## Calculated Poisson's ratio and Young's modulus of crystals of space group Pm-3m

The following table holds the Poisson's ratio and Young's modulus of 8 crystals of space group Pm-3m. All values come from calculations with SevenNet-l3i5 in SevenNet 0.13.0.

```
crystal  Poisson's ratio  Young's modulus (GPa)
Zr3HfN4           0.2898                    313
Ti3InN4           0.3173                    307
Zr3InN4           0.3226                    256
Hf3InN4           0.3383                    268
VAl3N             0.3597                     79
Ta3AlC            0.3638                    201
InFe3C            0.4037                    149
Pt4SeS3           0.4173                     68
```

- The Young's modulus and the Poisson's ratio tend to run in opposite directions: where the Young's modulus is higher, the Poisson's ratio is usually lower.
- A comparison of Hf3InN4 and Zr3InN4 runs against this tendency. Hf3InN4 has the higher Young's modulus of the two (268 GPa against 256 GPa), while its Poisson's ratio (0.3383) is higher than that of Zr3InN4 (0.3226).
- The Young's modulus changes direction within the series Ti3InN4 307 GPa, Zr3InN4 256 GPa, Hf3InN4 268 GPa, in which one element descends its group.